**Table of maximum gap near the Fermi level and distance to the site's neighbours for point defects in crystals that contain molybdenum**

The table below lists the calculated maximum gap near the Fermi level and distance to the site's neighbours of 9 point defects in crystals that contain molybdenum, obtained with PBEsol in VASP 6.6.1.

| crystal | crystal structure | defect | max. gap near the Fermi level (eV) | mean distance to neighbours (Å) |
|---|---|---|---|---|
| Re2MoSe4 | P1 | W-doped, cell of 28 atoms | 0.87 | 2.62 |
| WMoS4 | – | 16.7% In, sheet | 0.78 | 2.58 |
| MoTe2 | – | 7.14% As, sheet | 1.13 | 2.55 |
| WMoSeS3 | – | 16.7% Sc, sheet | 1.06 | 2.53 |
| MoS2 | – | 4.17% Cl, sheet | 1.66 | 2.48 |
| MoSe2 | – | 25% Fe, sheet | 0.27 | 2.44 |
| W2MoSe3S3 | – | 16.7% P, sheet | 1.59 | 2.41 |
| Zn3MoN4 | Pmn2_1 | C-doped, cell of 32 atoms | 1.75 | 2.00 |
| CaCdMo2O8 | I-4 | Nb-doped, cell of 24 atoms | 2.49 | 1.87 |

As a rule, though not without exceptions, a larger distance to the site's neighbours goes with a smaller maximum gap near the Fermi level in this table. MoTe2 with 7.14% As runs against this trend. Its distance to the site's neighbours is larger than that of MoSe2 with 25% Fe (2.55 Å against 2.44 Å), yet its maximum gap near the Fermi level is larger (1.13 eV against 0.27 eV). Both MoSe2 with 25% Fe and W2MoSe3S3 with 16.7% P have close values of distance to the site's neighbours (2.44 Å and 2.41 Å), yet MoSe2 with 25% Fe has a maximum gap near the Fermi level of 0.27 eV and W2MoSe3S3 with 16.7% P one of 1.59 eV. Of all entries, W-doped Re2MoSe4 shows the largest distance to the site's neighbours (2.62 Å), while Nb-doped CaCdMo2O8 shows the smallest (1.87 Å).